**Table of outward shift of the neighbours and maximum shift of a host atom for point defects in crystals that contain beryllium**

The following table holds calculated values of the outward shift of the neighbours and maximum shift of a host atom for 13 point defects in crystals that contain beryllium. The calculations were done with PET-MAD-S 1.6 in UPET 0.3.1.

```
crystal     crystal structure                                                      defect  mean outward shift of neighbours (Å)  max. shift of a host atom (Å)
Be2Cd2TeS3               P3m1                  S vacancy (next to 1 Be), cell of 31 atoms                                 0.913                           0.91
YTaBe2Si2               P-3m1                                Ta vacancy, cell of 23 atoms                                -0.046                           0.10
BeCd3Se2S2               Cmm2                         Cd-on-Be antisite, cell of 32 atoms                                 0.349                           0.37
TiBe12                 I4/mmm          Ti-on-Be antisite (12-fold site), cell of 26 atoms                                 0.207                           0.82
Be2AlGaIr4               R-3m  Ir vacancy (next to 1 Al, 4 Be and 3 Ga), cell of 31 atoms                                -0.052                           0.17
HfBe2                  P6/mmm                                Be vacancy, cell of 35 atoms                                 0.080                           0.20
BeAu                    P2_13                                Be vacancy, cell of 31 atoms                                -0.017                           0.04
Be                        hcp                                Be vacancy, cell of 35 atoms                                -0.008                           0.02
Be4CdCu                 F-43m                                Cu vacancy, cell of 23 atoms                                 0.010                           0.12
Ca2Be4As3P                 Cm            P-on-As antisite (site 3 of 3), cell of 50 atoms                                -0.068                           0.07
BeSiN2                  I-42d                         Be-on-Si antisite, cell of 32 atoms                                 0.022                           0.04
LiBe2             cubic Laves                         Li-on-Be antisite, cell of 48 atoms                                 0.093                           0.12
ZnBe3SeO3                  Pm                                Zn vacancy, cell of 31 atoms                                 0.153                           0.24
```

Of all crystals listed, the S vacancy in Be2Cd2TeS3 has the largest maximum shift of a host atom, at 0.91 Å, and the Be vacancy in Be the smallest, at 0.02 Å. Where the outward shift of the neighbours is larger, the maximum shift of a host atom is mostly larger too. This does not hold for the Be-on-Si antisite in BeSiN2 and the Ir vacancy in Be2AlGaIr4. The outward shift of the neighbours of the Be-on-Si antisite in BeSiN2 is larger (0.022 Å against -0.052 Å), but its maximum shift of a host atom is smaller, at 0.04 Å against 0.17 Å. The mean maximum shift of a host atom is 0.47 Å among the 3 crystals that contain cadmium and 0.18 Å among the others.